For each of 8 sheets that contain sulfur, the density of states near the Fermi level and work function were calculated with vdW-DF-C09 using SIESTA and are given in the table below. Before these calculations, all structures had been relaxed with PBE+D3(BJ).

```
crystal             form  DOS within 0.2 eV of the Fermi level (states/eV per atom)  work function (eV)
Ta2PdSe4S2  single layer                                                        0.2                5.44
ScNbSe2S2   single layer                                                        0.2                5.82
Nb2CS2          3 layers                                                        0.3                5.55
NbWMoS6     single layer                                                        0.4                6.00
NbMoS4      single layer                                                        0.5                6.15
ZrVSe2S2        2 layers                                                        0.5                5.64
NbWSeS3         2 layers                                                        0.6                5.96
NbS2        single layer                                                        0.9                6.15
```

The work function and the density of states near the Fermi level tend to rise together. Where the work function is larger, the density of states near the Fermi level is mostly higher. One exception is ScNbSe2S2 against Nb2CS2: ScNbSe2S2 has the larger work function (5.82 eV against 5.55 eV), yet its density of states near the Fermi level is lower (0.2 states/eV per atom against 0.3 states/eV per atom). For the 4 crystals that contain selenium, the mean work function is 5.71 eV, compared with 5.96 eV for the others.